The table below gives the elastic constant C44, elastic constant C12 and lattice parameter a of 8 crystals with the half-Heusler structure, which I calculated with PET-OMAD-S in UPET 0.3.1.

```
crystal,C44 (GPa),C12 (GPa),a (Å)
ZnAgSb,2,76,6.34
ZrAlAu,66,98,6.25
TiInAu,65,95,6.25
MgAgAs,25,72,6.20
TiPtSi,87,147,5.84
RuMoSi,90,186,5.75
AlCuIr,17,164,5.63
LiCdN,15,42,5.31
```

ZnAgSb has the largest lattice parameter a in the table, at 6.34 Å, and LiCdN the smallest, at 5.31 Å. I see no clear relation between lattice parameter a and elastic constant C12 in this table.